### Table of elastic constant C11, Poisson's ratio and density for crystals that contain sodium

For 8 crystals that contain sodium I computed elastic constant C11, Poisson's ratio and density at the CHGNet 0.3.0 level in the chgnet package. The table gives the values. I derived the mean atomic mass from each formula. It is not a calculated result.

```
crystal,structure,C11 (GPa),Poisson's ratio,density (g/cm³),mean atomic mass (u)
NaH,rock salt,50.0,0.34,1.4,12.0
Na2NiF6,Fm-3m,53.2,0.34,3.3,24.3
Na3P,P6_3/mmc,45.3,0.36,1.8,25.0
K2NaRhF6,Fm-3m,74.8,0.34,3.4,31.8
K2NaInF6,Fm-3m,66.3,0.30,3.3,33.0
NaSbO3,R-3,131.6,0.32,4.7,38.5
NaTiAgWO6,R3,171.6,0.34,6.4,45.9
Na2TaOsO6,R-3,196.6,0.31,7.2,51.3
```

On the whole, a higher density goes with a higher elastic constant C11 in this table. An exception is Na3P: its density (1.8 g/cm³) is higher than that of NaH (1.4 g/cm³), yet its elastic constant C11 (45.3 GPa) is lower than that of NaH (50.0 GPa).

Of all the crystals, Na2TaOsO6 has the highest elastic constant C11, at 196.6 GPa, and Na3P has the lowest, at 45.3 GPa. The mean elastic constant C11 is 166.6 GPa for the 3 crystals that contain oxygen and 57.9 GPa for those that do not. I note that calculations like these cannot tell which of the crystals can be made. Some of them exist only on paper.